The table lists the ionisation energy and band gap of 15 sheets that contain iodine, as calculated with HSE06 in VASP. The geometries used here had been relaxed with PBE.

```
crystal    ionisation energy (eV)  band gap (eV)
AuI                         5.747           3.13
PbIF                        7.214           3.23
MgCdI4                      7.059           3.30
BiSbI2Br4                   7.173           3.11
AsI3                        6.826           2.87
InI                         5.278           2.79
SbI3                        6.753           2.82
YI3                         7.312           4.17
PI3                         6.541           2.68
GeI2                        6.500           2.81
TaIBrO                      5.777           1.89
CdI2                        7.109           3.48
CdSnI4                      6.317           2.73
BiI3                        7.212           3.30
MnI2                        6.517           3.34
```

The band gap ranges from 1.89 eV for TaIBrO to 4.17 eV for YI3. The band gap is mostly larger where the ionisation energy is higher. An exception is formed by BiSbI2Br4 and MnI2: the ionisation energy of BiSbI2Br4 (7.173 eV) is higher than that of MnI2 (6.517 eV), yet its band gap (3.11 eV) is smaller than that of MnI2 (3.34 eV). Although AuI and TaIBrO have almost equal ionisation energies, 5.747 eV and 5.777 eV, their band gaps are clearly different, at 3.13 eV and 1.89 eV.